**Table: lattice thermal conductivity at 300 K and elastic constant C12 for crystals that contain tellurium**

The table below gives the lattice thermal conductivity at 300 K and elastic constant C12 of 13 crystals that contain tellurium, all calculated with PBEsol in the unnamed code.

```
crystal             lattice thermal conductivity at 300 K (W/(m K))  C12 (GPa)
Hg4Te3Se (P-4m2)                                                1.1         26
MgCd4Te3Se2 (R3m)                                               3.6         34
Hg4Te2SeS (P3m1)                                                0.5         40
CdPb3Te2Se2 (R3m)                                               0.8         39
Tl2CuAgTe4 (I-4)                                                2.8         38
Pb8Te4SeS3 (R-3m)                                               1.2         26
Zn3CdTe2Se2 (P3m1)                                              4.2         39
Zn5TeSeS3 (R3m)                                                 9.1         49
Cd4HgTe3Se2 (R3m)                                               1.9         35
Hg5Te4Se (R3m)                                                  1.4         34
Cd5TeSeS3 (R3m)                                                 3.4         46
ZnAg2GeTe4 (I-4)                                                2.1         42
Hg6Te3Se2S (P3m1)                                               0.5         40
```

Of the crystals, 3 contain zinc. Their mean elastic constant C12 is 43 GPa, that of the others 36 GPa. I see no clear link between the elastic constant C12 and the lattice thermal conductivity at 300 K here.